The density of states near the Fermi level and formation energy of 19 crystals of three elements are given below. Each value is a calculated result. The calculations used r2SCAN in VASP 6.6.1.

```
crystal,structure,DOS within 0.2 eV of the Fermi level (states/eV per atom),formation energy (eV/atom)
TiTa4Mo5,P4/mmm,0.9,-0.1526
Ta2Al5Pt,P4/mmm,0.8,-0.3248
Ga2TeS2,I4/mmm,0.6,-0.0290
CrMoN2,P6_3/mmc,0.6,-0.4506
ScRh3B,Pm-3m,0.6,-0.8065
MgCu3O4,Amm2,0.6,-1.0975
La2InRh2,P4/mbm,0.6,-0.7972
InSnBi,I4mm,0.5,0.1615
AlNiCu,I4mm,0.4,-0.3574
ThNi2P2,P4/nmm,0.4,-1.0806
ZrHfN,Cmmm,0.4,-1.4155
Ti3Al2Mo,P-3m1,0.4,-0.4275
NiIrSi2,P4mm,0.4,-0.4754
NiCuSn8,C222,0.4,0.0603
NiIrSn4,P4/mmm,0.3,-0.2271
Cs4Ge3S3,Fmm2,0.3,-0.6730
Ni2PtSi4,R-3m,0.3,-0.4848
Pb2IN,R-3m,0.1,0.0523
Si4GeSn3,P2,0.0,0.1433
```

Of all crystals here, InSnBi has the highest formation energy. Its value is 0.1615 eV/atom. The lowest formation energy is that of ZrHfN, at -1.4155 eV/atom. In this table, the density of states near the Fermi level and the formation energy show no clear relation. Split the table by whether the crystals contain tin. The 4 that do have a mean formation energy of 0.0345 eV/atom. The rest have -0.5680 eV/atom.